Below are maximum zone-centre phonon frequency without LO shift and volume per atom of 8 crystals of space group Pmm2. All values come from MACE-MPA-0 calculations in MACE 0.3.16.

```json
[
  {"crystal": "Ni3Ir", "max. phonon at Γ, no LO shift (cm⁻¹)": 247.6, "volume per atom (Å³)": 11.96},
  {"crystal": "Mo2AsN", "max. phonon at Γ, no LO shift (cm⁻¹)": 549.2, "volume per atom (Å³)": 13.14},
  {"crystal": "ZrHfSn2O6", "max. phonon at Γ, no LO shift (cm⁻¹)": 660.5, "volume per atom (Å³)": 14.97},
  {"crystal": "Sr2NbBiO6", "max. phonon at Γ, no LO shift (cm⁻¹)": 700.7, "volume per atom (Å³)": 17.53},
  {"crystal": "CuAg5Sn2", "max. phonon at Γ, no LO shift (cm⁻¹)": 141.7, "volume per atom (Å³)": 18.63},
  {"crystal": "Zr3Hf4Mn", "max. phonon at Γ, no LO shift (cm⁻¹)": 158.5, "volume per atom (Å³)": 21.66},
  {"crystal": "Mg6Te2SeS3", "max. phonon at Γ, no LO shift (cm⁻¹)": 340.5, "volume per atom (Å³)": 27.49},
  {"crystal": "GaIn3Sb3P", "max. phonon at Γ, no LO shift (cm⁻¹)": 278.2, "volume per atom (Å³)": 31.93}
]
```

The largest volume per atom is found for GaIn3Sb3P and the smallest volume per atom for Ni3Ir, at 31.93 Å³ and 11.96 Å³. The maximum zone-centre phonon frequency without LO shift and the volume per atom show no clear relation in this table.